This table holds calculated ionisation energy, electron affinity and band gap for 8 films with (001) faces. The method was PBEsol, and the program was GPAW with local orbitals.

| crystal | crystal structure | film | ionisation energy (eV) | electron affinity (eV) | band gap (eV) |
|---|---|---|---|---|---|
| AgF(001) | rock salt | 4.9 Å | 5.86 | 5.66 | 0.2 |
| PtP2(001) | Pa-3 | 5.7 Å | 5.50 | 4.98 | 0.5 |
| TiO2(001) | C2/m | 18.8 Å | 7.04 | 4.60 | 2.4 |
| ZrTiO4(001) | C2/m | 13.0 Å | 6.81 | 3.85 | 3.0 |
| HfTiO4(001) | C2/m | 12.9 Å | 6.82 | 3.76 | 3.1 |
| HfO2(001) | P2_1/c | 10.4 Å | 7.16 | 3.51 | 3.6 |
| SnTe(001) | rock salt | 6.3 Å | 3.89 | 3.38 | 0.5 |
| SiO2(001) | rutile | 5.4 Å | 7.68 | 3.35 | 4.3 |

Crystals with a larger band gap mostly have a smaller electron affinity. An exception is ZrTiO4(001). Its band gap, 3.0 eV, is larger than that of SnTe(001), 0.5 eV, but its electron affinity, 3.85 eV, is larger than the 3.38 eV of SnTe(001). At the ends of the electron affinity range stand SiO2(001), with 3.35 eV, and AgF(001), with 5.66 eV.